Density of states near the Fermi level and net spin moment per atom of 7 crystals that contain iron, from r2SCAN calculations in VASP 6.6.1. Prior structure relaxation: PBE. Mean atomic mass comes from the formula alone. Not all crystals listed here are necessarily possible to make. Some exist only on paper, and calculations like these do not settle the question.

\begin{tabular}{lrrrr}
\hline
crystal & structure & mean atomic mass (u) & DOS within 0.2 eV of the Fermi level (states/eV per atom) & net moment per atom (μB) \\
\hline
MgFeO3 & R-3 & 25.6 & 0.59 & 0.40 \\
LiScFe2O4 & P4/mmm & 28.4 & 0.27 & 0.84 \\
LaFe2SbO6 & R32 & 46.8 & 0.28 & 0.95 \\
Mn2Fe3Ni4Pt & P4mm & 70.7 & 0.66 & 1.98 \\
Fe2CoNiPd2 & Amm2 & 73.7 & 0.66 & 1.59 \\
FeAg & R-3m & 81.9 & 0.79 & 1.49 \\
MnFe4Pd3Pt2 & Pm & 98.8 & 0.60 & 1.85 \\
\hline
\end{tabular}

Mn2Fe3Ni4Pt has the largest net spin moment per atom (1.98 μB), and MgFeO3 has the smallest net spin moment per atom (0.40 μB). Crystals with a higher mean atomic mass mostly have a larger net spin moment per atom. FeAg and Mn2Fe3Ni4Pt go against this. FeAg has the higher mean atomic mass (81.9 u against 70.7 u) but a smaller net spin moment per atom (1.49 μB against 1.98 μB). Mean net spin moment per atom: 0.73 μB for the 3 crystals that contain oxygen, 1.73 μB for the rest.